Here we turn to 7 point defects in crystals that contain tellurium. Their maximum gap near the Fermi level and distance to the site's neighbours, as listed in the table, come from calculations with LDA performed in VASP.

| crystal | crystal structure | defect | max. gap near the Fermi level (eV) | mean distance to neighbours (Å) |
|---|---|---|---|---|
| Sb2Te3 | – | 16.7% Bi, sheet | 0.5 | 3.12 |
| SnSb2Te4 | – | Ga-doped, sheet, cell of 28 atoms | 0.5 | 2.97 |
| Sb2Te2Se | – | As-doped, sheet, cell of 20 atoms | 0.5 | 2.93 |
| BiSbTeSe2 | – | As-doped, sheet, cell of 20 atoms | 0.7 | 2.76 |
| GeSb2Te2S2 | – | 12.5% Sn, sheet | 0.2 | 2.72 |
| Al2CdTe4 | I-4 | Ag-doped, cell of 35 atoms | 1.5 | 2.71 |
| ZnCd3Te2Se2 | Cmm2 | 25% As | 0.3 | 2.52 |

No clear relation between distance to the site's neighbours and maximum gap near the Fermi level emerges from this table. Similar as they are in distance to the site's neighbours (2.72 Å for GeSb2Te2S2 with 12.5% Sn, 2.71 Å for Ag-doped Al2CdTe4), these two crystals are far apart in maximum gap near the Fermi level (0.2 eV and 1.5 eV). No crystal in the table exceeds Ag-doped Al2CdTe4 in maximum gap near the Fermi level (1.5 eV), and none falls below GeSb2Te2S2 with 12.5% Sn (0.2 eV).